# Crystals that contain iridium: formation energy and density of states near the Fermi level

This table holds calculated formation energy and density of states near the Fermi level for 17 crystals that contain iridium. The calculations used PBEsol and were run in GPAW 26.7.0. The atomic mass column is taken from the formula. It was not calculated.

```
crystal      structure  formation energy (eV/atom)  DOS within 0.2 eV of the Fermi level (states/eV per atom)  mean atomic mass (u)
Co5NiIr2          C2/m                      0.0420                                                      1.253                 92.22
PdIr5            P-3m1                      0.0326                                                      1.010                177.92
Ni5Ir3            Cmm2                      0.0217                                                      1.607                108.77
IrTeO             P3m1                     -0.0053                                                      1.006                111.94
Al3CuIrMo3        P3m1                     -0.0818                                                      0.549                 78.07
Li2InIr          F-43m                     -0.2414                                                      0.314                 80.23
IrSi         CsCl type                     -0.3041                                                      1.137                110.15
PtIr3Ru2Si3       Amm2                     -0.3443                                                      0.776                117.57
IrMo              Pmma                     -0.3448                                                      0.673                144.09
Ti2Ta2NiIr5       P4mm                     -0.5075                                                      0.908                147.74
NbIr            P4/mmm                     -0.5348                                                      0.810                142.56
PdIrSi2         Pmn2_1                     -0.6980                                                      0.176                 88.70
Al4NiPtIr2          Pm                     -0.7521                                                      0.453                 93.27
RhIrO4            Cmmm                     -0.8774                                                      0.512                 59.85
LaIr3Si2        P6/mmm                     -0.9313                                                      0.317                128.62
BaIrPbO4          I4mm                     -1.4143                                                      0.460                 85.82
BaSrIrO4          I4mm                     -1.9875                                                      0.530                 68.74
```

- The density of states near the Fermi level ranges from 0.176 states/eV per atom for PdIrSi2 to 1.607 states/eV per atom for Ni5Ir3.
- A higher formation energy tends to go with a higher density of states near the Fermi level. This is a tendency, not a strict rule.
- Compare Li2InIr with NbIr. The formation energy is -0.2414 eV/atom for Li2InIr and -0.5348 eV/atom for NbIr. The density of states near the Fermi level is 0.314 states/eV per atom for Li2InIr and 0.810 states/eV per atom for NbIr, so Li2InIr has the lower density of states near the Fermi level despite its higher formation energy.
- PdIrSi2 and BaSrIrO4 also break the trend. The formation energy is higher for PdIrSi2: -0.6980 eV/atom against -1.9875 eV/atom. The density of states near the Fermi level of PdIrSi2 is nevertheless lower than that of BaSrIrO4, at 0.176 states/eV per atom against 0.530 states/eV per atom.
- Mean density of states near the Fermi level: 1.055 states/eV per atom for the 4 crystals that contain nickel, 0.636 states/eV per atom for the rest.